## Work function and density of states near the Fermi level across films that contain phosphorus

The table below lists work function and density of states near the Fermi level for 14 films that contain phosphorus. All values are calculated, using r2SCAN in GPAW. The structures were relaxed first, with PBE. These calculations used them as they were.

```
crystal        crystal structure                     film  work function (eV)  DOS within 0.2 eV of the Fermi level (states/eV per atom)
TaP(11-20)               WC type                   11.6 Å               4.172                                                       0.35
In2SbP(11-20)               R-3m                    8.0 Å               4.171                                                       0.34
InP(110)               rock salt                    9.8 Å               4.737                                                       0.47
Ca2P(11-20)                 R-3m                   18.7 Å               2.917                                                       0.45
TaNbAsP(010)                Imm2                    5.1 Å               4.557                                                       0.84
W3SbP2(100)                    –   9 Å, Sb at the surface               4.836                                                       0.57
Nb2AsP(100)                 Imm2                   10.2 Å               4.671                                                       0.53
MoP2(010)                 Cmc2_1                   16.8 Å               4.904                                                       0.21
TaVP2(010)                  Imm2                    9.9 Å               4.848                                                       0.54
CoWP(010)                   Pnma                    7.5 Å               4.827                                                       0.86
GaInP2(0001)                   –  13 Å, In at the surface               4.982                                                       0.53
WP(100)                        –    9 Å, P at the surface               5.015                                                       0.52
Li2GaPTe(110)                  –  10 Å, Li at the surface               4.692                                                       0.22
WP2(100)                    C2/m                    7.4 Å               4.789                                                       0.52
```

I looked for a relation between work function and density of states near the Fermi level. In this table there isn't a clear one. CoWP(010) and WP2(100) have nearly the same work function, 4.827 eV and 4.789 eV. Their densities of states near the Fermi level differ clearly: 0.86 states/eV per atom against 0.52 states/eV per atom. For density of states near the Fermi level, CoWP(010) is at the top with 0.86 states/eV per atom. MoP2(010) is at the bottom with 0.21 states/eV per atom. The 4 crystals that contain tungsten have a mean density of states near the Fermi level of 0.62 states/eV per atom. The others average 0.45 states/eV per atom.